We report here the effective electron mass and effective hole mass of 17 crystals that contain aluminium. Each value comes from a TPSS calculation run in VASP 6.6.1. Whether each of these crystals can be made is not answered by calculations of this type, and some exist only on paper.

```
crystal           structure  electron mass (mₑ)  hole mass (mₑ)
AlGaIn2O6             P-6m2               0.226             1.8
LiAlO2             I4_1/amd               0.433             1.4
ScAlO3                  R3m               2.330             1.0
YAlO3      cubic perovskite               0.451             0.7
Al3P2N                 Imm2               0.345             0.5
YAlN2                  R-3m               0.312             0.4
Sc5AlN6                 R32               0.439             0.4
AlBP2                   R3m               0.325             0.4
Al4As3P                  Pm               0.311             0.3
Al2In3BN6              P31m               0.123             0.3
AlIn3B2N6              P31m               0.129             0.3
GaAlP2                  R3m               0.333             0.3
AlGaIn2N4                Pm               0.084             0.2
AlSb               wurtzite               0.157             0.2
Al2SbAs                 R3m               0.112             0.2
Al2SbAs               P-4m2               0.152             0.2
AlInAs2                 R3m               0.050             0.1
```

The largest effective electron mass in the table belongs to ScAlO3, at 2.330 mₑ, and the smallest to AlInAs2, at 0.050 mₑ. When the crystals are compared pairwise, the one with the larger effective hole mass mostly has the larger effective electron mass too. Against this trend, AlGaIn2O6 has a larger effective hole mass than Sc5AlN6 (1.8 mₑ versus 0.4 mₑ), and still the effective electron mass of AlGaIn2O6 is smaller: 0.226 mₑ against 0.439 mₑ.